Calculated values of minimum direct gap and ionisation energy for 6 films that contain niobium follow. Method: LDA. Program: SIESTA. The structures used here are those relaxed with PBE.

| crystal | crystal structure | film | minimum direct gap (eV) | ionisation energy (eV) |
|---|---|---|---|---|
| YNbO4(001) | P2/c | 5.3 Å | 3.970 | 7.43 |
| NbNO(001) | P2_1/c | 10.3 Å | 1.569 | 6.96 |
| Li2NbBiO6(11-20) | R-3 | 5.3 Å | 0.990 | 6.91 |
| TaNbO5(010) | P2_1/m | 7.7 Å | 2.803 | 6.62 |
| LiNbS3(11-20) | R3c | 6.3 Å | 1.109 | 6.21 |
| Nb3N5(001) | Cmcm | 10.3 Å | 0.890 | 4.94 |

Crystals with a higher ionisation energy mostly have a larger minimum direct gap. The tendency fails for NbNO(001) compared with TaNbO5(010): ionisation energy 6.96 eV against 6.62 eV, yet minimum direct gap 1.569 eV against 2.803 eV, so its minimum direct gap is smaller despite its higher ionisation energy. The largest minimum direct gap belongs to YNbO4(001) (3.970 eV), the smallest minimum direct gap to Nb3N5(001) (0.890 eV).